The table below holds the Debye temperature, shear modulus and formation energy for 9 crystals that contain gallium. All values are computed with PET-MAD-S 1.6 in UPET.

| crystal | structure | elastic Debye temperature (K) | shear modulus (GPa) | formation energy (eV/atom) |
|---|---|---|---|---|
| LiMg2GaS4 | I-42m | 350 | 21 | -1.4422 |
| YGaN2 | P4/mmm | 624 | 119 | -0.8608 |
| ScGa5N6 | Cm | 584 | 90 | -0.8574 |
| GaInTeS2 | Imm2 | 205 | 16 | -0.6981 |
| Ga2TeSe2 | I4_1md | 210 | 19 | -0.6304 |
| Al3Ga5P4N4 | P1 | 557 | 73 | -0.5855 |
| Ga2TeS | R-3m | 236 | 22 | -0.2909 |
| GaInSbP | Pmm2 | 265 | 30 | -0.2564 |
| Ga4BiSb3 | Pmm2 | 229 | 28 | -0.1802 |

I see a tendency for crystals with a higher Debye temperature to have a higher shear modulus too, with some exceptions. Against this tendency, the shear modulus of LiMg2GaS4 (21 GPa) is lower than that of Ga4BiSb3 (28 GPa), although LiMg2GaS4 has a higher Debye temperature (350 K against 229 K).

Of the crystals in the table, 3 contain nitrogen. Their mean Debye temperature is 588 K, while the others average 249 K. The Debye temperature ranges from 205 K for GaInTeS2 up to 624 K for YGaN2.